### Electron affinity, ionisation energy and minimum direct gap for a set of films with (100) faces

Table entries give the electron affinity, ionisation energy and minimum direct gap for 10 films with (100) faces. These values come from HSE06@PBE calculations carried out in GPAW 26.7.0. Before these calculations, all structures were relaxed with r2SCAN.

```
crystal         crystal structure    film  electron affinity (eV)  ionisation energy (eV)  minimum direct gap (eV)
AlInAsP(100)               Pmn2_1  10.2 Å                   3.996                    5.74                    1.743
ZrSeO(100)                 P4/nmm   7.3 Å                   3.354                    5.55                    2.200
InTlS2(100)                I4/mcm  11.6 Å                   4.718                    6.39                    1.670
HfSnO4(100)                  Cmmm  10.2 Å                   5.635                    8.49                    2.933
GaB2N3(100)                  Imm2   4.1 Å                   4.264                    6.55                    2.407
CsAuO(100)                   Cmcm   5.8 Å                   1.059                    3.36                    2.303
CdHgS2(100)                Pmn2_1   6.3 Å                   4.058                    6.59                    2.549
AlGa2As3(100)                Imm2   4.0 Å                   3.349                    5.80                    2.628
AlGa4As4P(100)               Imm2   6.0 Å                   4.644                    5.57                    1.179
CO2(100)                 P4_12_12   8.1 Å                   2.730                    9.62                    6.917
```

The table shows a tendency for the minimum direct gap to grow as the ionisation energy grows. The tendency does not hold for InTlS2(100) and CsAuO(100): InTlS2(100) has the higher ionisation energy, 6.39 eV against 3.36 eV, but a smaller minimum direct gap, 1.670 eV against 2.303 eV. GaB2N3(100) and AlGa2As3(100) likewise do not follow the tendency. With 6.55 eV, GaB2N3(100) has a higher ionisation energy than AlGa2As3(100), which reaches 5.80 eV. The minimum direct gap of GaB2N3(100) is nonetheless smaller, at 2.407 eV against 2.628 eV. The ionisation energy ranges from 3.36 eV for CsAuO(100) to 9.62 eV for CO2(100).